The table below lists the gap between filled and empty levels and maximum atomic spin moment of 8 point defects in crystals that contain zirconium, all calculated with PBE in SIESTA 5.4.2. The atomic positions and cell shapes were taken from r2SCAN relaxations done beforehand.

```json
[
  {"crystal": "ZrHfO4", "crystal structure": "I4_1/a", "defect": "12.5% N", "gap between filled and empty levels (eV)": 0.599, "max. spin moment of an atom (μB)": 0.68},
  {"crystal": "ZrHfGe2O8", "crystal structure": "I-4", "defect": "Ge vacancy (site 1 of 2), cell of 23 atoms", "gap between filled and empty levels (eV)": 0.406, "max. spin moment of an atom (μB)": 0.72},
  {"crystal": "ZrO2", "crystal structure": "P4_2/nmc", "defect": "6.25% P", "gap between filled and empty levels (eV)": 0.321, "max. spin moment of an atom (μB)": 0.41},
  {"crystal": "ZrHf3O8", "crystal structure": "Pmm2", "defect": "Hf vacancy (site 1 of 2), cell of 23 atoms", "gap between filled and empty levels (eV)": 0.055, "max. spin moment of an atom (μB)": 0.75},
  {"crystal": "Zr2HfTiO8", "crystal structure": "I-42m", "defect": "Cl-doped, cell of 24 atoms", "gap between filled and empty levels (eV)": 0.038, "max. spin moment of an atom (μB)": 0.78},
  {"crystal": "ZrTi3O8", "crystal structure": "Pm", "defect": "Ti interstitial, cell of 25 atoms", "gap between filled and empty levels (eV)": 0.035, "max. spin moment of an atom (μB)": 1.12},
  {"crystal": "ZrCoBi", "crystal structure": "half-Heusler", "defect": "Zr-on-Co antisite, cell of 24 atoms", "gap between filled and empty levels (eV)": 0.000, "max. spin moment of an atom (μB)": 1.06},
  {"crystal": "Ba3Zr2O7", "crystal structure": "I4/mmm", "defect": "Zr vacancy, cell of 23 atoms", "gap between filled and empty levels (eV)": 0.000, "max. spin moment of an atom (μB)": 0.77}
]
```

ZrO2 with 6.25% P has the smallest maximum atomic spin moment in the set, 0.41 μB, while that of the Ti interstitial in ZrTi3O8 is the largest, at 1.12 μB. In most rows, gap between filled and empty levels and maximum atomic spin moment pull in opposite directions: a larger gap between filled and empty levels usually comes with a smaller maximum atomic spin moment. The Ti interstitial in ZrTi3O8 and the Zr vacancy in Ba3Zr2O7 do not fit the pattern. The gap between filled and empty levels of the Ti interstitial in ZrTi3O8, 0.035 eV, is larger than that of the Zr vacancy in Ba3Zr2O7, 0.000 eV, but its maximum atomic spin moment is larger: 1.12 μB versus 0.77 μB.